Calculations with PET-OMat-S in UPET 0.3.1 gave the Poisson's ratio, elastic constant C12, elastic constant C33 and elastic constant C13 of 10 crystals of space group P4_2/mnm that contain oxygen, which the table reports.

| crystal | Poisson's ratio | C12 (GPa) | C33 (GPa) | C13 (GPa) |
|---|---|---|---|---|
| SiO2 | 0.21 | 174.9 | 688.8 | 179.08 |
| TiO2 | 0.28 | 171.5 | 467.2 | 151.63 |
| ZrO2 | 0.31 | 175.5 | 428.9 | 137.49 |
| CaTa2O6 | 0.31 | 153.6 | 373.4 | 105.56 |
| HfNb2O6 | 0.30 | 198.9 | 346.4 | 138.30 |
| Ta2ZnO6 | 0.31 | 144.6 | 344.0 | 135.91 |
| Ta2PdO6 | 0.33 | 162.6 | 316.1 | 143.29 |
| Ta2PtO6 | 0.34 | 154.7 | 294.0 | 151.46 |
| ZnO | 0.37 | 94.3 | 213.4 | 102.68 |
| MgO | 0.33 | 89.7 | 201.2 | 87.56 |

ZnO shows the highest Poisson's ratio in the table, 0.37. The lowest Poisson's ratio, 0.21, belongs to SiO2. Crystals with a higher Poisson's ratio tend to have a lower elastic constant C33. Compared with HfNb2O6, ZrO2 has a higher Poisson's ratio (0.31 against 0.30) but an elastic constant C33 that is higher (428.9 GPa against 346.4 GPa). This pair runs against the tendency.